For 7 crystals that contain phosphorus, the band gaps are given in the following table. The values were obtained from calculations with rev-vdW-DF2 in Quantum ESPRESSO. A different method, r2SCAN, had been used to relax the crystal structures before these calculations were made. The mean atomic mass is not calculated in the same way as the other columns. It is obtained from the formula alone.

```
crystal       structure  mean atomic mass (u)  band gap (eV)
AlIn3P4           P-43m                  61.9          1.072
Al5InSbAs3P2         Cm                  54.9          0.867
GaP                R-3m                  50.3          0.760
Al2PN            Pmn2_1                  24.7          0.277
In6SbAs3P2           Cm                  91.4          0.000
Ga2PN            Pmn2_1                  46.1          0.000
AlIn3P3N           P3m1                  59.8          0.000
```

The 3 crystals that contain nitrogen have a mean band gap of 0.092 eV. For the others, a mean of 0.675 eV is found. The band gap does not follow the mean atomic mass in any clear way for the crystals listed here.